So far I have finished 9 crystals of space group Fm-3m. The table shows their Debye temperature, formation energy and Young's modulus, all calculated with LDA in VASP 6.6.1.

```
crystal    elastic Debye temperature (K)  formation energy (eV/atom)  Young's modulus (GPa)
BaSrHf2O6                            513                       −3.78                 282.61
SrCaTi2O6                            749                       −3.56                 303.34
SrZr2PbO6                            505                       −3.22                 235.30
Ba2ZrPbO6                            450                       −2.92                 212.77
Ba6GeSnO2                            234                       −1.57                  70.38
Sc6In2CN                             545                       −1.07                 221.71
Mg6SiTe2C                            381                       −0.28                  89.17
LiAg7                                266                       −0.07                 106.63
KW3                                  257                        1.68                 153.44
```

Among these results, BaSrHf2O6 has the lowest formation energy (−3.78 eV/atom) and KW3 the highest formation energy (1.68 eV/atom). Broadly, a crystal with a higher Young's modulus has a lower formation energy in these results.

The trend does not hold for KW3 and Ba6GeSnO2. Although the Young's modulus of KW3 is higher (153.44 GPa compared with 70.38 GPa), its formation energy of 1.68 eV/atom is higher than the −1.57 eV/atom of Ba6GeSnO2. The 5 crystals that contain oxygen have a mean formation energy of −3.01 eV/atom, while the others average 0.06 eV/atom.

Calculations of this kind do not show whether all of these crystals can be made, and some of them exist only on paper.